Minimum direct gap and formation energy of crystals of three elements: calculated values

Scope: 11 crystals of three elements. Quantities: minimum direct gap and formation energy. Method: PBE, run in GPAW.

| crystal | minimum direct gap (eV) | formation energy (eV/atom) |
|---|---|---|
| Cu2SnO3 (Cc) | 0.382 | -0.74 |
| GePbB12 (P4/mmm) | 0.491 | 0.22 |
| K2PdAs2 (Cmcm) | 0.667 | -0.52 |
| ZnSn2O5 (Cmcm) | 1.062 | -1.52 |
| TiGe3O8 (Pmmm) | 1.160 | -1.94 |
| SiSnP2 (P3m1) | 1.307 | -0.05 |
| NaAgO (I4/mmm) | 1.400 | -0.81 |
| MgSnO3 (R32) | 2.310 | -2.06 |
| ScAlN2 (Pna2_1) | 3.097 | -1.47 |
| Mg2GeO4 (P-3m1) | 3.284 | -2.25 |
| Hf3SnO8 (I-42m) | 3.698 | -2.94 |

Crystals with a larger minimum direct gap mostly have a lower formation energy. Compare SiSnP2 and Cu2SnO3. The minimum direct gap is 1.307 eV for SiSnP2 and 0.382 eV for Cu2SnO3, and the formation energy is -0.05 eV/atom for SiSnP2 and -0.74 eV/atom for Cu2SnO3. The crystal with the larger minimum direct gap thus has the higher formation energy, against the tendency.

Averaged over the 7 crystals that contain oxygen, the formation energy is -1.75 eV/atom. Over the remaining crystals it is -0.46 eV/atom. The extremes of formation energy are 0.22 eV/atom for GePbB12 and -2.94 eV/atom for Hf3SnO8.